Using r2SCAN as implemented in GPAW 26.7.0, the effective electron mass and effective hole mass were calculated for 11 crystals of space group P3m1. The results are shown below. The crystal structures used here had been relaxed beforehand with PBEsol. No calculation is needed for the mean atomic mass, which is determined by the formula alone.

| crystal | mean atomic mass (u) | electron mass (mₑ) | hole mass (mₑ) |
|---|---|---|---|
| Ga4InBN6 | 41 | 0.217 | 0.65 |
| AlGa2P3 | 43 | 0.362 | 0.26 |
| CsTiTlBr6 | 96 | 2.054 | 1.29 |
| Al2SbAs | 63 | 0.136 | 0.27 |
| HgCdTe2 | 142 | 0.034 | 0.10 |
| InBN2 | 38 | 0.200 | 0.43 |
| AlGa2Sb3 | 89 | 0.049 | 0.10 |
| BeCd3SeS3 | 65 | 0.182 | 0.50 |
| Mg2HgTe2Se | 97 | 0.122 | 0.25 |
| Zn2Hg2SeS3 | 88 | 0.094 | 0.26 |
| AlGaInP3 | 51 | 0.159 | 0.28 |

- The largest effective electron mass in the table is that of CsTiTlBr6, at 2.054 mₑ. At the other end stands HgCdTe2, with 0.034 mₑ.
- As a rule, the effective electron mass and the effective hole mass rise together here, although the rule need not hold for every pair.
- A case that runs against it is AlGa2P3, whose effective electron mass of 0.362 mₑ exceeds the 0.182 mₑ of BeCd3SeS3, while its effective hole mass of 0.26 mₑ is smaller than the value for BeCd3SeS3, 0.50 mₑ.